**Calculated density of states near the Fermi level and maximum atomic spin moment of point defects in crystals that contain vanadium**

For 7 point defects in crystals that contain vanadium, the density of states near the Fermi level and maximum atomic spin moment were calculated with PBE in GPAW 26.7.0, and the results are collected in the table. The crystal structures had been relaxed with PBEsol before these calculations.

```
crystal   crystal structure                                    defect  DOS within 0.4 eV of the Fermi level (states/eV per atom)  max. spin moment of an atom (μB)
V2SbTeS              P2_1/m                                    25% Fe                                                      0.647                               1.1
VClO                      –                              25% S, sheet                                                      0.643                               1.7
V2Al3As3                R32                                  16.7% Mg                                                      0.588                               1.2
VS2                       –  S-on-V antisite, sheet, cell of 36 atoms                                                      0.517                               0.6
ScVSi2S2               P4mm                In-doped, cell of 24 atoms                                                      0.470                               0.3
VMoN2                  P3m1                                    25% Fe                                                      0.456                               2.7
HfTiV2O8                 Pm                                  12.5% Cl                                                      0.236                               1.6
```

No consistent pattern links the maximum atomic spin moment to the density of states near the Fermi level in these data. On average, the maximum atomic spin moment is 0.7 μB for the 3 crystals that contain sulfur and 1.8 μB for the rest. The largest maximum atomic spin moment in the table belongs to VMoN2 with 25% Fe (2.7 μB), the smallest to In-doped ScVSi2S2 (0.3 μB).